The table lists the net spin moment per atom and band gap of 10 crystals that contain oxygen, calculated with r2SCANh in VASP. Before the property calculations, each structure was relaxed with PBEsol. The listed mean atomic mass derives from composition alone, not from the calculations.

```
crystal     structure  mean atomic mass (u)  net moment per atom (μB)  band gap (eV)
NaMnO2            P-1                  27.5                       0.0            3.2
NiO              R-3m                  37.3                       0.0            4.0
FeHO2            C2/c                  22.2                       0.0            2.5
BiFeO3            R3c                  62.6                       0.0            2.9
NdYTa2O8           P2                  60.3                       0.2            4.3
NdTaO4           P2/c                  64.9                       0.5            4.1
Li4TaCo3O8       R-3m                  32.1                       0.6            0.4
GdLuO3          P-3m1                  76.0                       1.4            5.5
GdLuO3           P3m1                  76.0                       1.4            5.5
Gd2O3           P-3m1                  72.5                       2.8            5.3
```

Averaged over the 3 crystals that contain gadolinium, the net spin moment per atom is 1.9 μB, against 0.2 μB for the rest. In most cases, the higher the mean atomic mass, the larger the net spin moment per atom. The trend does not hold for BiFeO3 and Li4TaCo3O8, among others: BiFeO3 has the higher mean atomic mass of the two (62.6 u against 32.1 u) but a smaller net spin moment per atom (0.0 μB against 0.6 μB).